### Results for crystals that contain hafnium: formation energies

In this table you will find 10 crystals that contain hafnium. I computed their formation energies with RPA@r2SCAN, running VASP 6.6.1. These values rest on structures that had already been relaxed, using r2SCAN rather than the present method. Unlike the other values, the mean atomic mass follows from the chemical formula and not from the calculations.

| crystal | structure | mean atomic mass (u) | formation energy (eV/atom) |
|---|---|---|---|
| HfTi5Si4 | P4/m | 53.02 | -0.703 |
| HfNbAlN3 | P-3m1 | 56.73 | -1.337 |
| HfVIr6 | Fm-3m | 172.84 | -0.665 |
| HfCdO3 | R-3 | 67.78 | -2.753 |
| HfPd3 | Cu3Au type | 124.44 | -0.906 |
| Hf3CN2 | P-3m1 | 95.92 | -1.584 |
| HfTaIr6 | Fm-3m | 189.09 | -0.798 |
| HfSiC2 | P-4m2 | 57.65 | -0.039 |
| HfV3N4 | I4/mmm | 48.42 | -1.198 |
| HfTiNbN3 | P3m1 | 60.21 | -1.530 |

If there is a connection between mean atomic mass and formation energy in these crystals, the table does not show it clearly.